The volume per atom and density of 14 crystals that contain scandium follow. They were calculated with SIESTA, using PBEsol. These calculations do not show whether all of these crystals can be made. Some exist only on paper.

```
crystal              volume per atom (Å³)  density (g/cm³)
ScNbSiGeTe8 (Cm)                    27.26            6.393
Sc2GeTe2Se2 (Imm2)                  25.75            5.304
ScAg2 (I4/mmm)                      18.05            7.993
Sc2Ga2As3N (I4/mmm)                 17.71            5.486
ScMn3S4 (R-3m)                      16.18            4.335
Sr2ScBiO6 (R-3)                     13.89            6.280
ScInCu2O4 (C2/m)                    13.28            5.483
Y2ScInN4 (P2/m)                     13.20            6.191
Sr2ScNbO6 (P4/mmm)                  13.18            5.154
Y2ScGaN4 (C2/m)                     12.59            5.744
ScN (WC type)                       11.51            4.254
Sc5AlN6 (C2/m)                      10.76            4.319
ScAlN2 (P4/nmm)                      9.93            4.179
ScC2 (P6/mmm)                        8.25            4.628
```

There is a positive tendency. Where the density is higher, the volume per atom is mostly larger too. An exception: Y2ScGaN4 has a higher density than ScMn3S4 (5.744 g/cm³ against 4.335 g/cm³). Its volume per atom is smaller all the same (12.59 Å³ against 16.18 Å³). Sr2ScBiO6 is also an exception. Its density is higher than that of Sc2GeTe2Se2, 6.280 g/cm³ against 5.304 g/cm³. Yet its volume per atom is smaller: 13.89 Å³ against 25.75 Å³. Density follows from two numbers: the mean atomic mass and the volume per atom. Their ratio, in u per Å³, times 1.6605 gives g/cm³. ScNbSiGeTe8 has the largest volume per atom in the table, 27.26 Å³. ScC2 has the smallest volume per atom, 8.25 Å³. The density is almost equal for ScNbSiGeTe8 (6.393 g/cm³) and Sr2ScBiO6 (6.280 g/cm³). The volume per atom is not: 27.26 Å³ against 13.89 Å³.